The table below lists the maximum zone-centre phonon frequency without LO shift and lattice parameter a of 21 crystals of the WC type, all calculated with PBE in CP2K.

| crystal | max. phonon at Γ, no LO shift (cm⁻¹) | a (Å) |
|---|---|---|
| CrN | 575 | 2.6824 |
| MoN | 480 | 2.8790 |
| LiPt | 424 | 2.7605 |
| WSi | 394 | 3.1440 |
| LiPd | 391 | 2.8028 |
| AlNi | 358 | 2.7564 |
| AlRh | 348 | 2.9309 |
| TaAl | 327 | 2.9325 |
| ZrAl | 295 | 3.0723 |
| AlAg | 248 | 2.9610 |
| TaAs | 243 | 3.4162 |
| ZrGa | 229 | 3.1244 |
| IrRu | 219 | 2.7360 |
| ZrTe | 199 | 3.8166 |
| AlIn | 191 | 3.1758 |
| YSc | 187 | 3.5007 |
| RuW | 159 | 2.7850 |
| ZnIn | 154 | 3.4637 |
| InCd | 100 | 3.2966 |
| InHg | 98 | 3.5841 |
| PtTe | 64 | 4.0642 |

If we order the crystals by maximum zone-centre phonon frequency without LO shift, the lattice parameter a mostly falls along the list. Not every pair follows this. Although WSi has a higher maximum zone-centre phonon frequency without LO shift than IrRu (394 cm⁻¹ against 219 cm⁻¹), its lattice parameter a is larger (3.1440 Å against 2.7360 Å).